Calculated with HSE06 in the unnamed code, the band gap and ionisation energy of 12 films with (11-20) faces are collected in the table below.

| crystal | crystal structure | film | band gap (eV) | ionisation energy (eV) |
|---|---|---|---|---|
| ZnSiO3(11-20) | R-3 | 7.1 Å | 4.70 | 8.082 |
| CdSnO3(11-20) | R3c | 11.1 Å | 2.23 | 7.465 |
| CsIBr2(11-20) | R-3m | 6.4 Å | 3.18 | 6.976 |
| Sr2ScBiO6(11-20) | R-3 | 8.7 Å | 2.76 | 6.842 |
| In2S3(11-20) | R-3c | 6.6 Å | 1.85 | 6.824 |
| ZnSe(11-20) | R3m | 4.0 Å | 3.57 | 6.528 |
| ZnAlPS(11-20) | R3m | 5.7 Å | 1.95 | 6.138 |
| ZnInAsSe(11-20) | R3m | 12.5 Å | 1.74 | 5.669 |
| CaCu2S2(11-20) | P-3m1 | 15.4 Å | 2.28 | 4.641 |
| RbGaSbH(11-20) | P3m1 | 4.4 Å | 1.82 | 4.171 |
| BaAgP(11-20) | P6_3/mmc | 6.6 Å | 0.65 | 3.824 |
| Mg3N2(11-20) | R-3c | 5.4 Å | 1.02 | 3.215 |

The highest ionisation energy in the table belongs to ZnSiO3(11-20) (8.082 eV), the lowest to Mg3N2(11-20) (3.215 eV). The band gap and the ionisation energy tend to rise together: crystals with a larger band gap mostly show a higher ionisation energy. An exception is ZnSe(11-20) against CdSnO3(11-20): ZnSe(11-20) has the larger band gap of the two (3.57 eV against 2.23 eV), yet its ionisation energy of 6.528 eV is lower than that of CdSnO3(11-20) (7.465 eV). Consider In2S3(11-20) and RbGaSbH(11-20): the band gaps are nearly equal, 1.85 eV and 1.82 eV, but the ionisation energies are 6.824 eV and 4.171 eV. Averaged over the 3 crystals that contain oxygen, the ionisation energy comes to 7.463 eV. For the others the mean is 5.332 eV.